## Calculated substitution energy and density of states near the Fermi level of point defects in crystals that contain silicon

For 14 point defects in crystals that contain silicon, the substitution energy and density of states near the Fermi level were calculated with PBEsol, using VASP. The values are collected below.

```
crystal    crystal structure                                                               defect  substitution energy (eV)  DOS within 0.4 eV of the Fermi level (states/eV per atom)
Si5C                    P2/m                                            B-doped, cell of 24 atoms                      −1.1                                                      0.155
Si3Ge4C3                 R3m                                           Al-doped, cell of 30 atoms                      −1.0                                                      0.205
WSi2                  I4/mmm  Mo-doped, −1.2% biaxial strain in the (001) plane, cell of 27 atoms                      −0.5                                                      0.133
Si3Ge2C                 P3m1                                            B-doped, cell of 24 atoms                      −0.2                                                      0.144
NbSiC2                  P3m1                                           Ta-doped, cell of 36 atoms                      −0.1                                                      0.447
Si3GeC2                I-4m2                                            N-doped, cell of 30 atoms                      −0.1                                                      0.218
YAlRu3Si               P-6m2                                           Lu-doped, cell of 36 atoms                       0.2                                                      0.926
PdPtSi2               P2_1/m    In-doped, −3% biaxial strain in the (010) plane, cell of 32 atoms                       0.7                                                      0.219
Co2NiSi6               P-3m1                                           As-doped, cell of 36 atoms                       1.0                                                      0.238
WSiC2                   P3m1                                            B-doped, cell of 32 atoms                       1.2                                                      0.284
MoSi3C4                 P3m1                                            B-doped, cell of 32 atoms                       1.6                                                      0.236
HfNi2Si2              I4/mmm                                           Sb-doped, cell of 25 atoms                       2.0                                                      0.492
Zr4Co7Si6              Im-3m                                            W-doped, cell of 34 atoms                       2.4                                                      0.565
Ti2WMoSi4               Pmm2                                           Pb-doped, cell of 32 atoms                       4.6                                                      0.512
```

The substitution energy and the density of states near the Fermi level tend to go together. A higher substitution energy usually comes with a higher density of states near the Fermi level. One case against the tendency: B-doped MoSi3C4 has a substitution energy of 1.6 eV and Lu-doped YAlRu3Si one of 0.2 eV, but the density of states near the Fermi level of B-doped MoSi3C4 (0.236 states/eV per atom) is lower than that of Lu-doped YAlRu3Si (0.926 states/eV per atom). In-doped PdPtSi2 and Ta-doped NbSiC2 likewise do not follow the pattern. In-doped PdPtSi2 has a higher substitution energy than Ta-doped NbSiC2 (0.7 eV and −0.1 eV), while its density of states near the Fermi level is lower, at 0.219 states/eV per atom for In-doped PdPtSi2 and 0.447 states/eV per atom for Ta-doped NbSiC2. Of the crystals in the table, Pb-doped Ti2WMoSi4 has the highest substitution energy, 4.6 eV, and B-doped Si5C the lowest, −1.1 eV. For these energies, the defects are taken as neutral and the atoms are exchanged with the pure elements.